Values of work function and density of states near the Fermi level in films with (11-20) faces that contain palladium

Here are 14 films with (11-20) faces that contain palladium with their work function and density of states near the Fermi level. The values were calculated with r2SCAN, using VASP. For the crystal structures, a relaxation with another method, PBEsol, was done first.

| crystal | crystal structure | film | work function (eV) | DOS within 0.2 eV of the Fermi level (states/eV per atom) |
|---|---|---|---|---|
| Au3Pd2Pt(11-20) | – | 8 Å, Pt at the surface | 5.3 | 0.99 |
| PdS(11-20) | NiAs type | 5.4 Å | 5.2 | 0.58 |
| AuPd(11-20) | R-3m | 8.5 Å | 5.0 | 0.93 |
| Au5Pd3Pt2(11-20) | – | 7 Å, Pt at the surface | 5.0 | 0.82 |
| CoPdO2(11-20) | R-3m | 5.6 Å | 4.8 | 0.44 |
| PdIr(11-20) | R-3m | 6.8 Å | 4.8 | 1.60 |
| NiPdSi(11-20) | P3m1 | 5.9 Å | 4.7 | 0.54 |
| InAuPdSn(11-20) | P3m1 | 6.3 Å | 4.5 | 0.49 |
| In3NiPd(11-20) | P3m1 | 6.7 Å | 4.4 | 0.46 |
| Li5Cd2Pd7(11-20) | – | 10 Å, Cd at the surface | 4.3 | 0.34 |
| SrPdAs(11-20) | P6_3/mmc | 4.2 Å | 3.9 | 1.09 |
| Ba2PdPtAs2(11-20) | – | 9 Å, Pt at the surface | 3.4 | 0.80 |
| BaPdAs(11-20) | – | 9 Å, Pd at the surface | 3.3 | 0.70 |
| Ba2NiPdAs2(11-20) | – | 9 Å, Ni at the surface | 3.1 | 0.92 |

Au3Pd2Pt(11-20) has the largest work function in the table, at 5.3 eV. The smallest work function belongs to Ba2NiPdAs2(11-20), at 3.1 eV. If you sort the crystals by work function, the density of states near the Fermi level jumps around without any clear trend. Among the 3 crystals that contain barium, the work function averages 3.3 eV, while the other crystals average 4.7 eV.